The band gaps given here for 7 crystals of four elements are computed values. They come from RPBE calculations carried out with SIESTA 5.4.2. The geometries used here come from an earlier relaxation with PBEsol. The mean atomic mass is not a calculated result. It follows directly from the chemical formula.

```
crystal,mean atomic mass (u),band gap (eV)
La2TiCuS6 (Fm-3m),58.16,0.00
HfSi4GeN8 (Pm),33.97,2.80
CoNi7Si3Ge (Pm),52.22,0.00
AlGa2BP4 (Pm),37.64,0.81
BaCaTi2O6 (Imm2),36.91,2.33
CaFeSi2O6 (C2/c),24.81,0.29
La3PbAs3S (P-6m2),110.09,0.00
```

In this table, the mean atomic mass mostly falls as the band gap rises. A few crystals may depart from this. Compare BaCaTi2O6 with CaFeSi2O6. The band gap is 2.33 eV for BaCaTi2O6 and 0.29 eV for CaFeSi2O6. The mean atomic mass, however, is 36.91 u for BaCaTi2O6 and 24.81 u for CaFeSi2O6, so that of BaCaTi2O6 is higher. Some of these crystals exist only on paper. Calculations of this kind do not show whether all of them can be made.